# Maximum atomic spin moment and maximum gap near the Fermi level of copper-doped crystals that contain oxygen

Calculated values of maximum atomic spin moment and maximum gap near the Fermi level for 15 copper-doped crystals that contain oxygen follow. All runs used PBE in VASP 6.6.1.

```
crystal     crystal structure                      defect  max. spin moment of an atom (μB)  max. gap near the Fermi level (eV)
Mg2ZnCdO4                  Pm  Cu-doped, cell of 32 atoms                             0.583                               0.233
Ti2MnNiO6                  R3  Cu-doped, cell of 40 atoms                             4.201                               0.303
MgZn3O4                 P-43m  Cu-doped, cell of 32 atoms                             0.574                               0.427
Na2ZnGeO4                C2/m  Cu-doped, cell of 32 atoms                             0.578                               0.657
MgZnO2                   P3m1  Cu-doped, cell of 32 atoms                             0.573                               0.857
MgRh2O4                spinel  Cu-doped, cell of 56 atoms                             0.195                               0.877
CoCO3                    R-3c  Cu-doped, cell of 40 atoms                             2.627                               0.878
Zn2Al3InO8                 Cm  Cu-doped, cell of 28 atoms                             0.582                               1.189
PbSbClO2                 Cmcm  Cu-doped, cell of 30 atoms                             0.559                               1.228
ZnBeO2                  I-42d  Cu-doped, cell of 32 atoms                             0.562                               1.312
HfMnO3                    R3c  Cu-doped, cell of 40 atoms                             4.359                               1.627
MgGa2O4                spinel  Cu-doped, cell of 28 atoms                             0.602                               1.756
Mg3ZnO4                  C2/m  Cu-doped, cell of 32 atoms                             0.592                               1.887
ZrHf2TiO8                 I-4  Cu-doped, cell of 48 atoms                             0.986                               2.553
Mg2SiO4                spinel  Cu-doped, cell of 56 atoms                             0.593                               3.156
```

Maximum atomic spin moment and maximum gap near the Fermi level show no clear relation in this table. The maximum atomic spin moment is largest for Cu-doped HfMnO3 (4.359 μB) and smallest for Cu-doped MgRh2O4 (0.195 μB).